Calculations with MACE-MPA-0 in MACE gave the mean nearest-neighbour distance, maximum zone-centre phonon frequency without LO shift and minimum optical phonon frequency listed here. The table holds 14 crystals of space group P4/mmm that contain oxygen.

| crystal | mean nearest-neighbour distance (Å) | max. phonon at Γ, no LO shift (cm⁻¹) | min. optical phonon at Γ (cm⁻¹) |
|---|---|---|---|
| Ti2AlAuO6 | 2.0417 | 830.8 | -337 |
| LaNbPb2O6 | 2.2733 | 745.5 | -315 |
| HfGe2SnO6 | 2.1797 | 805.4 | -241 |
| CsNb2BiO7 | 2.1399 | 874.4 | -202 |
| ScTaSn2O6 | 2.1532 | 725.6 | -195 |
| La2NiSiO6 | 2.0011 | 807.0 | -170 |
| Sr2Zr3SnO9 | 2.2669 | 767.7 | -156 |
| Ca2FeSnO6 | 2.0827 | 773.8 | -115 |
| CsHf2InO6 | 2.2412 | 718.7 | -106 |
| Ca2Co2O5 | 2.0592 | 478.2 | -103 |
| Sr2ZrPbO6 | 2.2771 | 700.9 | -93 |
| CaAl2PbO6 | 2.0591 | 603.6 | -72 |
| Nb2SnPb3O9 | 2.2229 | 601.1 | -66 |
| Ca2TaFeO6 | 2.0996 | 723.0 | -63 |

Compare maximum zone-centre phonon frequency without LO shift and minimum optical phonon frequency. In most cases, the crystal with the higher maximum zone-centre phonon frequency without LO shift has the lower minimum optical phonon frequency. La2NiSiO6 and LaNbPb2O6 are one exception. The maximum zone-centre phonon frequency without LO shift of La2NiSiO6 is higher (807.0 cm⁻¹ against 745.5 cm⁻¹). But its minimum optical phonon frequency is higher (-170 cm⁻¹ against -315 cm⁻¹). Read the negative entries in this table as imaginary frequencies. An imaginary frequency means that the structure is not stable in this form.